Calculated bulk modulus, elastic constant C13 and Debye temperature of crystals of space group R-3m

The table collects calculated bulk modulus, elastic constant C13 and Debye temperature for 19 crystals of space group R-3m. The method was PBEsol, and the unnamed program.

| crystal | bulk modulus (GPa) | C13 (GPa) | elastic Debye temperature (K) |
|---|---|---|---|
| Ge8Te4SeS3 | 61.93 | 41.62 | 323 |
| Y3AlN4 | 181.75 | 95.04 | 595 |
| Lu2C | 74.24 | 24.05 | 241 |
| CoNiS2 | 118.49 | 101.56 | 361 |
| Al4InN5 | 241.58 | 76.36 | 909 |
| Sn2TeSe | 51.13 | 39.05 | 237 |
| InCd2N | 65.67 | 48.63 | 230 |
| GeSnS2 | 65.98 | 50.36 | 343 |
| BaHfAs2 | 70.13 | 52.34 | 259 |
| SrNiF6 | 59.41 | 39.88 | 337 |
| Sc2GaIn2N5 | 200.29 | 101.93 | 570 |
| NaBiSe2 | 37.52 | 23.25 | 211 |
| Sn2TeS3 | 37.47 | 23.15 | 223 |
| MgAl | 55.49 | 38.18 | 412 |
| Ta2Al3Ni | 180.77 | 102.79 | 492 |
| Y4Se3 | 72.79 | 57.66 | 289 |
| NaCrS2 | 65.11 | 36.68 | 437 |
| Ta6V7 | 210.48 | 170.35 | 295 |
| Mg2Ni3B | 152.73 | 84.08 | 562 |

Of all the crystals listed, Al4InN5 has the highest bulk modulus (241.58 GPa) and Sn2TeS3 the lowest (37.47 GPa). On the whole, the elastic constant C13 is higher where the bulk modulus is higher, though the tendency is not without exceptions.

Compare Lu2C with Ge8Te4SeS3. The bulk modulus of Lu2C is 74.24 GPa, that of Ge8Te4SeS3 61.93 GPa, and yet the elastic constant C13 of Lu2C (24.05 GPa) is lower than that of Ge8Te4SeS3 (41.62 GPa). Likewise, Al4InN5 and Ta2Al3Ni do not follow the pattern. The bulk modulus of Al4InN5 is higher than that of Ta2Al3Ni (241.58 GPa and 180.77 GPa respectively), whereas its elastic constant C13 is lower (76.36 GPa against 102.79 GPa). The mean bulk modulus is 172.32 GPa for the 4 crystals that contain nitrogen and 87.58 GPa for the rest of the table.